Calculated mean nearest-neighbour distance and in-plane Young's modulus for single layers

I calculated the mean nearest-neighbour distance and in-plane Young's modulus of 14 single layers with PET-OMAD-S, using UPET, and the table lists the results.

| crystal | mean nearest-neighbour distance (Å) | in-plane Young's modulus (N/m) |
|---|---|---|
| LiAlI4 | 2.7571 | 22 |
| SnTe2 | 2.9326 | 30 |
| LiAlCl4 | 2.3332 | 30 |
| SnTe | 2.8951 | 36 |
| PbIF | 2.8071 | 41 |
| In2TeSe | 2.7340 | 41 |
| PtTe2 | 2.6814 | 45 |
| GaTlSeS | 2.5279 | 53 |
| GeSb2S4 | 2.6342 | 63 |
| Nb2SeS3 | 2.4813 | 65 |
| GaSe | 2.4455 | 65 |
| WTe2 | 2.7204 | 90 |
| B3P2N | 1.5917 | 156 |
| Si3C5 | 1.6006 | 187 |

The highest in-plane Young's modulus in the table belongs to Si3C5 (187 N/m), the lowest to LiAlI4 (22 N/m). A higher in-plane Young's modulus mostly goes with a smaller mean nearest-neighbour distance in this table. The tendency does not hold for WTe2 and LiAlCl4: with 90 N/m the in-plane Young's modulus of WTe2 is higher than the 30 N/m of LiAlCl4, while the mean nearest-neighbour distance of WTe2, 2.7204 Å, is larger than that of LiAlCl4, 2.3332 Å.